For 16 crystals of space group P4mm, the table gives the elastic constant C13, bulk modulus and maximum zone-centre phonon frequency without LO shift as calculated with PBE in the unnamed plane-wave code.

```
crystal,C13 (GPa),bulk modulus (GPa),"max. phonon at Γ, no LO shift (cm⁻¹)"
LaB5C,44,189.14,1278.9
ZrTi2Pb3O9,51,58.64,856.6
Ti2SnPb3O9,50,68.47,853.9
Hf3TiC2N2,104,245.28,612.6
LiZnFe2As2,56,96.45,397.1
CuBiO2,27,47.15,393.9
Al5NiPt2Ru2,130,185.88,373.0
Hf2Si2PBr,65,80.15,329.6
Hf2Si2PCl,74,115.90,321.7
Hf2Si2PI,28,53.93,318.6
TiAlCu2,121,125.62,298.8
Ti2CuAg,104,122.64,291.0
La2AsClF2,49,66.31,286.3
HfAlCu2,106,123.53,280.6
Pb2BrClF2,27,33.20,267.4
Hf2Sn2PI,50,89.14,229.1
```

Hf3TiC2N2 has the highest bulk modulus in the table, 245.28 GPa, and Pb2BrClF2 has the lowest bulk modulus, 33.20 GPa. Crystals with a higher bulk modulus mostly have a higher elastic constant C13 as well. The tendency fails for LaB5C against Hf2Si2PBr: the bulk modulus of LaB5C is higher (189.14 GPa versus 80.15 GPa), and still its elastic constant C13 is lower (44 GPa versus 65 GPa).